The table lists 8 crystals that contain oxygen with their elastic constant C44, Debye temperature, longitudinal speed of sound and bulk modulus. All values were calculated with PET-OMat-S in UPET 0.3.1.

| crystal | C44 (GPa) | elastic Debye temperature (K) | longitudinal speed of sound (km/s) | bulk modulus (GPa) |
|---|---|---|---|---|
| Hf2VO6 (P-3m1) | 175 | 545 | 6.7 | 245 |
| WMoO6 (Fm-3m) | 68 | 632 | 8.1 | 205 |
| CrCoO3 (R3c) | 141 | 713 | 7.9 | 194 |
| TiFe2RuO6 (R3) | 81 | 517 | 7.0 | 188 |
| KTaO3 (cubic perovskite) | 97 | 590 | 7.1 | 185 |
| WMoO6 (P6/mmm) | 57 | 606 | 7.7 | 161 |
| Mg2GeSnO6 (R3) | 68 | 594 | 7.1 | 148 |
| Ba2ZnTeO6 (Fm-3m) | 79 | 374 | 5.2 | 113 |

Of all crystals here, WMoO6 (Fm-3m) has the highest longitudinal speed of sound. Its value is 8.1 km/s. The lowest longitudinal speed of sound belongs to Ba2ZnTeO6, with 5.2 km/s. As a rule, the longitudinal speed of sound is higher where the Debye temperature is higher. The rule does not always hold. Among the departures from this tendency is Hf2VO6. Its Debye temperature of 545 K exceeds the 517 K of TiFe2RuO6, whereas its longitudinal speed of sound (6.7 km/s) is lower than the 7.0 km/s found for TiFe2RuO6.